### Comparing maximum zone-centre phonon frequency without LO shift and minimum optical phonon frequency across crystals that contain copper

Here we look at 11 crystals that contain copper. Their maximum zone-centre phonon frequency without LO shift and minimum optical phonon frequency were calculated with MACE-MPA-0, using MACE, and are given in the table. The mean atomic mass column is simply worked out from each formula.

```
crystal     structure  mean atomic mass (u)  max. phonon at Γ, no LO shift (cm⁻¹)  min. optical phonon at Γ (cm⁻¹)
AlCuO2           R-3m                 30.63                                 588.0                          -101.98
CuAu2Sn3         C2/m                135.60                                 179.1                            23.70
In4Cu            Ccce                104.57                                 151.6                            31.28
Al2CuAgTe4      I-42m                 91.97                                 294.8                            38.91
Ni3Cu2Sn2        C2/m                 77.23                                 231.6                            39.53
Cu4SiSnO8        P2/m                 37.78                                 673.2                            46.54
Ni3Cu3Sn2         R3m                 75.52                                 206.0                            46.79
CuAu2Pt3         C2/m                173.79                                 185.8                            57.34
KVCu3S4         P-43m                 45.44                                 440.3                            58.38
BaSrCuO3         C2/m                 56.08                                 481.1                            69.73
Ti3Al2Cu2        I4mm                 46.38                                 278.2                            91.53
```

In general, the maximum zone-centre phonon frequency without LO shift goes down as the mean atomic mass goes up, although not in every case. One case that goes against this is Al2CuAgTe4 compared with Ni3Cu3Sn2. With a mean atomic mass of 91.97 u against 75.52 u, Al2CuAgTe4 has the higher mean atomic mass, but its maximum zone-centre phonon frequency without LO shift of 294.8 cm⁻¹ is higher than the 206.0 cm⁻¹ of Ni3Cu3Sn2. We split the table into the 3 crystals that contain oxygen and the others. The mean maximum zone-centre phonon frequency without LO shift is 580.8 cm⁻¹ for the first group and 245.9 cm⁻¹ for the second. Of all the crystals in the table, Cu4SiSnO8 has the highest maximum zone-centre phonon frequency without LO shift (673.2 cm⁻¹) and In4Cu the lowest (151.6 cm⁻¹). If a frequency in the phonon table is below zero, it should be read as imaginary. This means the structure in this form is not stable. Calculations like these do not tell us whether all of these crystals can actually be made, and some of them exist only on paper.